# Crystals that contain molybdenum and their calculated maximum zone-centre phonon frequency without LO shift, mean nearest-neighbour distance and formation energy

For 18 crystals that contain molybdenum, the maximum zone-centre phonon frequency without LO shift, mean nearest-neighbour distance and formation energy listed here were obtained from calculations with PET-MAD-S 1.6, carried out in UPET.

```json
[
  {"crystal": "AgMo (Cmmm)", "max. phonon at Γ, no LO shift (cm⁻¹)": 183.61, "mean nearest-neighbour distance (Å)": 2.6363, "formation energy (eV/atom)": 0.564},
  {"crystal": "Nb4W3Mo (Pm)", "max. phonon at Γ, no LO shift (cm⁻¹)": 204.67, "mean nearest-neighbour distance (Å)": 2.7695, "formation energy (eV/atom)": -0.037},
  {"crystal": "Nb2WMo2 (C2/m)", "max. phonon at Γ, no LO shift (cm⁻¹)": 209.78, "mean nearest-neighbour distance (Å)": 2.7309, "formation energy (eV/atom)": -0.042},
  {"crystal": "WMo3 (P2/m)", "max. phonon at Γ, no LO shift (cm⁻¹)": 220.52, "mean nearest-neighbour distance (Å)": 2.7347, "formation energy (eV/atom)": -0.001},
  {"crystal": "MoGe2 (I4/mmm)", "max. phonon at Γ, no LO shift (cm⁻¹)": 252.72, "mean nearest-neighbour distance (Å)": 2.6676, "formation energy (eV/atom)": -0.095},
  {"crystal": "ScNbMo2 (P2/m)", "max. phonon at Γ, no LO shift (cm⁻¹)": 290.08, "mean nearest-neighbour distance (Å)": 2.7835, "formation energy (eV/atom)": 0.079},
  {"crystal": "HfNbW2Mo2 (Imm2)", "max. phonon at Γ, no LO shift (cm⁻¹)": 318.91, "mean nearest-neighbour distance (Å)": 2.7889, "formation energy (eV/atom)": -0.062},
  {"crystal": "HfMoP2 (Imm2)", "max. phonon at Γ, no LO shift (cm⁻¹)": 372.01, "mean nearest-neighbour distance (Å)": 2.5069, "formation energy (eV/atom)": -1.008},
  {"crystal": "MoSiAs (P4/nmm)", "max. phonon at Γ, no LO shift (cm⁻¹)": 484.65, "mean nearest-neighbour distance (Å)": 2.5472, "formation energy (eV/atom)": -0.302},
  {"crystal": "Al2Mo3 (P4/mbm)", "max. phonon at Γ, no LO shift (cm⁻¹)": 528.40, "mean nearest-neighbour distance (Å)": 2.5091, "formation energy (eV/atom)": 0.008},
  {"crystal": "ZrHfMo2N4 (P2/m)", "max. phonon at Γ, no LO shift (cm⁻¹)": 562.90, "mean nearest-neighbour distance (Å)": 2.2208, "formation energy (eV/atom)": -1.070},
  {"crystal": "TiMo3N2 (Imm2)", "max. phonon at Γ, no LO shift (cm⁻¹)": 597.88, "mean nearest-neighbour distance (Å)": 2.0867, "formation energy (eV/atom)": -0.664},
  {"crystal": "WMo2N3 (Cm)", "max. phonon at Γ, no LO shift (cm⁻¹)": 612.78, "mean nearest-neighbour distance (Å)": 2.1674, "formation energy (eV/atom)": -0.446},
  {"crystal": "Nb5MoAs3C3 (P3m1)", "max. phonon at Γ, no LO shift (cm⁻¹)": 628.27, "mean nearest-neighbour distance (Å)": 2.3391, "formation energy (eV/atom)": -0.498},
  {"crystal": "TiAlMoC (P-3m1)", "max. phonon at Γ, no LO shift (cm⁻¹)": 630.61, "mean nearest-neighbour distance (Å)": 2.2716, "formation energy (eV/atom)": -0.511},
  {"crystal": "HfTi2MoN4 (Pmm2)", "max. phonon at Γ, no LO shift (cm⁻¹)": 699.75, "mean nearest-neighbour distance (Å)": 2.1462, "formation energy (eV/atom)": -1.568},
  {"crystal": "MoSiC2 (P6_3mc)", "max. phonon at Γ, no LO shift (cm⁻¹)": 764.44, "mean nearest-neighbour distance (Å)": 1.9228, "formation energy (eV/atom)": 0.213},
  {"crystal": "Ga2MoB2 (Imm2)", "max. phonon at Γ, no LO shift (cm⁻¹)": 806.88, "mean nearest-neighbour distance (Å)": 2.0306, "formation energy (eV/atom)": 0.162}
]
```

A tendency is apparent: the mean nearest-neighbour distance is mostly smaller in those crystals where the maximum zone-centre phonon frequency without LO shift is higher. The tendency does not hold for HfNbW2Mo2 and AgMo. With a maximum zone-centre phonon frequency without LO shift of 318.91 cm⁻¹, HfNbW2Mo2 lies above AgMo at 183.61 cm⁻¹, yet the mean nearest-neighbour distance of HfNbW2Mo2 is larger, with 2.7889 Å against 2.6363 Å.

Another departure concerns ScNbMo2 and Nb2WMo2. Although ScNbMo2 possesses the higher maximum zone-centre phonon frequency without LO shift of the two, 290.08 cm⁻¹ as opposed to 209.78 cm⁻¹, its mean nearest-neighbour distance of 2.7835 Å is larger than that of Nb2WMo2, which is 2.7309 Å. Taking separately the 3 crystals that contain carbon, one obtains a mean maximum zone-centre phonon frequency without LO shift of 674.44 cm⁻¹. The remaining crystals give 423.04 cm⁻¹.